**Degree of spin polarisation near the Fermi level, maximum atomic spin moment and density of states near the Fermi level of crystals that contain germanium: calculated values**

Using VASP with v2-sregTM, I calculated the degree of spin polarisation near the Fermi level, maximum atomic spin moment and density of states near the Fermi level of 7 crystals that contain germanium, and these are the values. Before these calculations, the structures were relaxed with PBEsol. I list the mean atomic mass for reference. It comes from the formula, not from the calculations.

| crystal | structure | degree of spin polarisation (%) | max. spin moment of an atom (μB) | DOS within 0.2 eV of the Fermi level (states/eV per atom) | mean atomic mass (u) |
|---|---|---|---|---|---|
| MnCoGe | P6_3/mmc | 8 | 2.692 | 0.69 | 62.17 |
| Fe6PtGe | P4/mmm | 15 | 2.429 | 0.76 | 75.35 |
| MnPtGe | P6_3/mmc | 30 | 3.467 | 0.53 | 107.55 |
| Fe6CoGe | P4/mmm | 42 | 2.418 | 0.73 | 58.33 |
| Fe2SiGe | P2_1 | 72 | 1.145 | 0.72 | 53.10 |
| Mn2SiGe | P2_1 | 76 | 1.149 | 0.49 | 52.65 |
| MnCoRhGe | F-43m | 95 | 3.351 | 0.26 | 72.35 |

The largest maximum atomic spin moment I found is that of MnPtGe (3.467 μB). The smallest maximum atomic spin moment is that of Fe2SiGe (1.145 μB). As a tendency, I see a larger maximum atomic spin moment in the crystals whose mean atomic mass is higher. One exception is Fe6PtGe: its mean atomic mass is higher than that of MnCoGe (75.35 u against 62.17 u), yet its maximum atomic spin moment is smaller (2.429 μB against 2.692 μB).